### Computed mean nearest-neighbour distance, density of states near the Fermi level and density for crystals that contain tantalum

Listed below are the mean nearest-neighbour distance, density of states near the Fermi level and density of 9 crystals that contain tantalum, as calculated with r2SCAN in VASP. The column for mean atomic mass comes straight from the formula of each crystal, not from the calculations.

```
crystal     structure  mean nearest-neighbour distance (Å)  DOS within 0.2 eV of the Fermi level (states/eV per atom)  mean atomic mass (u)  density (g/cm³)
TaW2Mo           Pmmm                                2.760                                                      0.376                 161.1           16.405
Ta3Mo5           Pmmm                                2.753                                                      0.537                 127.8           12.891
TaW              Cmm2                                2.758                                                      0.715                 182.4           17.948
Ta2AlC       P6_3/mmc                                2.345                                                      0.314                 100.2           11.649
TaNb4N5            Cm                                2.225                                                      0.066                  62.3            9.527
Ta3WSi2Ge2         Pm                                2.591                                                      0.409                 116.0           11.984
Ta2SiC           R-3m                                2.320                                                      0.633                 100.5           11.894
TiTaNbN3         P3m1                                2.157                                                      0.415                  60.6            9.747
TaW2CN2          P3m1                                2.185                                                      0.322                  98.1           15.437
```

At the top end of the mean nearest-neighbour distance range stands TaW2Mo with 2.760 Å. The bottom end is TiTaNbN3 with 2.157 Å. A larger mean nearest-neighbour distance usually goes with a higher mean atomic mass in this table, with some exceptions.

One exception is TaW2Mo: its mean nearest-neighbour distance is larger than that of TaW (2.760 Å against 2.758 Å), yet its mean atomic mass is lower, at 161.1 u against 182.4 u. A close match in mean nearest-neighbour distance does not mean a close match in mean atomic mass. Ta3Mo5 has 2.753 Å and TaW 2.758 Å, yet the mean atomic mass is 127.8 u for the one and 182.4 u for the other.